This table gives calculated volume per atom, formation energy and minimum optical phonon frequency for 7 crystals of space group P3m1. The method is optB88-vdW, and the program is CP2K.

| crystal | volume per atom (Å³) | formation energy (eV/atom) | min. optical phonon at Γ (cm⁻¹) |
|---|---|---|---|
| Li2BrCl | 22.717 | -1.963 | 60.4 |
| LiCuBrCl | 22.084 | -1.195 | 24.7 |
| HfSnSe2S2 | 24.865 | -1.007 | 26.2 |
| NbWSe2S2 | 20.490 | -0.936 | 22.4 |
| AlAsN2 | 14.142 | -0.393 | 97.9 |
| AlInBiAs | 31.692 | -0.138 | 32.5 |
| SiGe | 22.096 | 0.039 | 56.0 |

Of all entries, AlInBiAs shows the largest volume per atom and AlAsN2 the smallest volume per atom. No clear connection between the minimum optical phonon frequency and the volume per atom appears among these crystals.

Not all of these crystals are necessarily accessible. Calculations like these cannot decide that, and some structures exist only on paper.